The following values of elastic constant C13, elastic constant C33 and elastic constant C12 were calculated for 15 crystals of space group P-62m with SevenNet-l3i5, using SevenNet 0.13.0. The mean atomic mass is not a calculated result but follows from the formula.

```
crystal      C13 (GPa)  mean atomic mass (u)  C33 (GPa)  C12 (GPa)
Zr3Au4Pb2        82.17                 164.0       90.8     334.21
Ru2P            200.55                  77.7      298.9     287.92
ZrCoP           146.41                  60.4      287.0     158.60
PdPtGe          142.48                 124.7      165.1     151.39
Zr3Al3PdRh2     125.87                  74.1      129.3     145.04
Zr3CuPd3Si2     134.01                  79.2      195.9     113.12
Zr6NiGe2        102.79                  83.5      138.6     108.00
Zr3Cu3PdSi2     115.17                  69.7      181.4      79.92
YGaTl            57.27                 121.0       81.2      61.83
Mg4AsCl5         18.35                  34.9       85.6      39.14
Mg4AsBr5         17.14                  57.2       74.7      33.02
K5AgSe3           3.27                  60.0       43.0      26.73
K5LiSe3           2.15                  48.8       42.0      26.55
K5CuSe3           2.38                  55.1       40.0      26.23
Mg4AsI5          13.85                  80.7       56.3      25.26
```

Zr3Au4Pb2 shows the highest elastic constant C12, 334.21 GPa, while Mg4AsI5 shows the lowest elastic constant C12, 25.26 GPa. As a rule, though with exceptions, the crystals with a higher elastic constant C13 also have a higher elastic constant C12.

The tendency does not hold for Zr3CuPd3Si2 and Zr3Au4Pb2. Although Zr3CuPd3Si2 has the higher elastic constant C13, 134.01 GPa compared with 82.17 GPa, its elastic constant C12 of 113.12 GPa is lower than the 334.21 GPa of Zr3Au4Pb2. For the 3 crystals that contain selenium, the mean elastic constant C12 is 26.50 GPa. For the remaining crystals it is 128.12 GPa. Down one group of the periodic table, the series Mg4AsCl5 39.14 GPa, Mg4AsBr5 33.02 GPa, Mg4AsI5 25.26 GPa shows an elastic constant C12 that falls step by step.